## Density of states near the Fermi level and maximum atomic spin moment of crystals of space group P6/mmm

For this exercise I calculated the density of states near the Fermi level and maximum atomic spin moment of 8 crystals of space group P6/mmm with PBE, running Quantum ESPRESSO, and collected the results in the table below.

| crystal | DOS within 0.2 eV of the Fermi level (states/eV per atom) | max. spin moment of an atom (μB) |
|---|---|---|
| LaCo5 | 1.6 | 1.589 |
| LaNi5 | 1.0 | 0.381 |
| HfCo3P2 | 0.8 | 0.277 |
| FeGe | 0.8 | 1.479 |
| CrB2 | 0.7 | 1.133 |
| ZnCo | 0.7 | 1.438 |
| ScCo3P2 | 0.6 | 0.003 |
| MgFeB4 | 0.4 | 2.149 |

Of all entries, MgFeB4 has the largest maximum atomic spin moment, at 2.149 μB, and ScCo3P2 the smallest, at 0.003 μB. Among these crystals, knowing the density of states near the Fermi level tells me little about the maximum atomic spin moment.